The following table holds calculated lattice parameter a and minimum optical phonon frequency for 9 crystals with the Heusler structure that contain tin. The calculations used PET-MAD-S 1.6 and were run in UPET.

| crystal | a (Å) | min. optical phonon at Γ (cm⁻¹) |
|---|---|---|
| LiPd2Sn | 6.30 | 114 |
| Cu2AgSn | 6.30 | 101 |
| CuAg2Sn | 6.54 | 76 |
| Ag2PdSn | 6.59 | 94 |
| LiAg2Sn | 6.61 | 85 |
| Li2MgSn | 6.62 | 142 |
| ZnAg2Sn | 6.70 | 69 |
| Ag2AuSn | 6.75 | 72 |
| CdAg2Sn | 6.86 | 62 |

Of the crystals in the table, Li2MgSn has the highest minimum optical phonon frequency, 142 cm⁻¹, and CdAg2Sn the lowest minimum optical phonon frequency, 62 cm⁻¹. Crystals with a higher minimum optical phonon frequency tend to have a smaller lattice parameter a, though not without exception. Li2MgSn and CuAg2Sn go against this tendency: Li2MgSn has the higher minimum optical phonon frequency of the two (142 cm⁻¹ against 76 cm⁻¹), yet its lattice parameter a, 6.62 Å, is larger than that of CuAg2Sn, 6.54 Å. Averaged over the 3 crystals that contain lithium, the minimum optical phonon frequency is 114 cm⁻¹. Over the remaining crystals it is 79 cm⁻¹.